Crystals that contain nitrogen: band gaps

The following band gaps values were obtained from GPAW calculations with LDA. The set comprised 13 crystals that contain nitrogen. The geometries used were taken from prior relaxations with r2SCAN. The mean atomic mass was not a result of the calculations. It followed from the chemical formula.

| crystal | structure | mean atomic mass (u) | band gap (eV) |
|---|---|---|---|
| Ga2InAsN2 | Cm | 59.53 | 0.0 |
| VMo3N4 | P-3m1 | 49.35 | 0.0 |
| HfNbN2 | R-3m | 74.85 | 0.0 |
| In6AsP2N3 | P3m1 | 72.32 | 0.0 |
| TaNbCN | Pm | 74.97 | 0.0 |
| Zr2Ta3NbN3 | Cm | 95.58 | 0.0 |
| ZrHfRu2N4 | P2/m | 65.99 | 0.2 |
| NbN | I4_1md | 53.46 | 0.3 |
| Y2Al3InN6 | C2/m | 38.13 | 1.4 |
| Sc2AlIn3N6 | Pm | 45.45 | 1.6 |
| Hf3SiGe2N8 | Pm | 58.63 | 2.1 |
| YAl4InN6 | Cm | 32.97 | 2.3 |
| YScAl4N6 | Cm | 27.15 | 2.4 |

- Of the entries, 4 contain aluminium. Their mean band gap was 1.9 eV, against 0.3 eV for the others.
- Crystals with a larger band gap generally had a lower mean atomic mass.
- Against the tendency, ZrHfRu2N4 shows a larger band gap than VMo3N4 (0.2 eV vs. 0.0 eV), while its mean atomic mass is higher (65.99 u vs. 49.35 u).
- The tendency likewise did not hold for Hf3SiGe2N8 and Y2Al3InN6. The band gap of Hf3SiGe2N8 was larger at 2.1 eV, compared with 1.4 eV for Y2Al3InN6, while its mean atomic mass was higher, at 58.63 u compared with 38.13 u.